Degree of spin polarisation near the Fermi level, net spin moment per atom and Fermi velocity computed for crystals that contain palladium

For 13 crystals that contain palladium, the degree of spin polarisation near the Fermi level, net spin moment per atom and Fermi velocity were calculated at the TPSS level using VASP. The results are collected in the following table. The geometries used here come from an earlier relaxation with PBEsol. Calculations of this type do not establish that all of these crystals can be made, and some have never been more than a model.

```
crystal    structure  degree of spin polarisation (%)  net moment per atom (μB)  mean Fermi velocity (×10⁵ m/s)
MnNiPdPt        Pmmm                              1.4                      1.20                           3.659
MnPd2Ge      Heusler                              9.9                      1.02                           5.943
FeCoNiPd        Pmmm                             43.7                      1.39                           4.437
FePd3     Cu3Au type                             48.1                      1.09                           3.218
MnFePdPt        Pmmm                             51.5                      1.85                           3.210
FePd       NiAs type                             64.3                      1.61                           3.768
FePd           P-3m1                             66.3                      1.58                           3.272
Fe2CoPd         Cmmm                             66.5                      1.85                           3.166
CoPd3     Cu3Au type                             68.4                      0.79                           2.547
CoPd         WC type                             72.9                      1.12                           3.454
NiPd           P-3m1                             73.5                      0.50                           2.181
NiPd            R-3m                             75.0                      0.54                           3.120
Ni3Pd           Pmmm                             78.3                      0.57                           2.391
```

The degree of spin polarisation near the Fermi level and the Fermi velocity tend to run in opposite directions: where the degree of spin polarisation near the Fermi level is higher, the Fermi velocity is usually lower. The trend does not hold for every pair. CoPd has the higher degree of spin polarisation near the Fermi level (72.9 % against 51.5 %), yet its Fermi velocity is higher than that of MnFePdPt (3.454 ×10⁵ m/s against 3.210 ×10⁵ m/s). Another counterexample follows from the values for FeCoNiPd and MnNiPdPt. The degree of spin polarisation near the Fermi level is 43.7 % for FeCoNiPd and 1.4 % for MnNiPdPt, and the Fermi velocity is 4.437 ×10⁵ m/s for FeCoNiPd and 3.659 ×10⁵ m/s for MnNiPdPt, so FeCoNiPd has the higher degree of spin polarisation near the Fermi level but its Fermi velocity is higher. The Fermi velocity ranges from 2.181 ×10⁵ m/s for NiPd (P-3m1) to 5.943 ×10⁵ m/s for MnPd2Ge. Averaged over the 3 crystals that contain manganese, the Fermi velocity is 4.271 ×10⁵ m/s, compared with 3.155 ×10⁵ m/s for the remaining crystals.